# The change in volume per atom and distance to the site's neighbours of point defects in crystals that contain niobium from calculation

We calculated the change in volume per atom and distance to the site's neighbours of 8 point defects in crystals that contain niobium with GFN1-xTB, using tblite, and collected the results in the table below.

```
crystal   crystal structure                      defect  change in volume (%)  mean distance to neighbours (Å)
Nb                      bcc  Rh-doped, cell of 32 atoms                -1.326                           2.8067
Nb3S4                P6_3/m  Te-doped, cell of 28 atoms                 3.297                           2.7978
NbMo3S8               P-6m2                     12.5% P                -2.669                           2.5468
NbW3S8                 Imm2                    6.25% Cl                 0.523                           2.4977
NbWMo2S8               P3m1  Sc-doped, cell of 36 atoms                 0.498                           2.4717
NbMo3Se8               Pmm2   S-doped, cell of 24 atoms                -0.711                           2.4624
NbMoS4                P-6m2  Ta-doped, cell of 24 atoms                 0.406                           2.4297
TiNbS4                 Cmmm   P-doped, cell of 24 atoms                -0.318                           2.4184
```

Of the crystals listed, Te-doped Nb3S4 had the largest change in volume per atom (3.297 %) and NbMo3S8 with 12.5% P the smallest (-2.669 %). Within this set of crystals, the distance to the site's neighbours showed no clear dependence on the change in volume per atom.